# Calculated minimum direct gap and Young's modulus of elemental crystals

We calculated the minimum direct gap and Young's modulus of 7 elemental crystals with r2SCAN. The calculations were run in VASP. The results are in the table.

```
crystal  structure  minimum direct gap (eV)  Young's modulus (GPa)
C              R-3                    4.983                   1037
Te             R-3                    0.924                     24
Si         diamond                    2.756                    168
C         P4_32_12                    5.881                   1082
C          diamond                    5.845                   1174
Si          I4/mmm                    0.595                    129
S           P3_121                    2.710                     16
```

There is a trend in the table. Crystals with a larger minimum direct gap tend to have a higher Young's modulus. An exception is S. Its minimum direct gap is larger than that of Si (I4/mmm), at 2.710 eV against 0.595 eV. Its Young's modulus is lower, though, at 16 GPa against 129 GPa. Of all the crystals, C (P4_32_12) has the largest minimum direct gap (5.881 eV). Si (I4/mmm) has the smallest minimum direct gap (0.595 eV). Taking only the 3 crystals that contain carbon, the mean minimum direct gap is 5.570 eV. Taking all the others, it is 1.746 eV.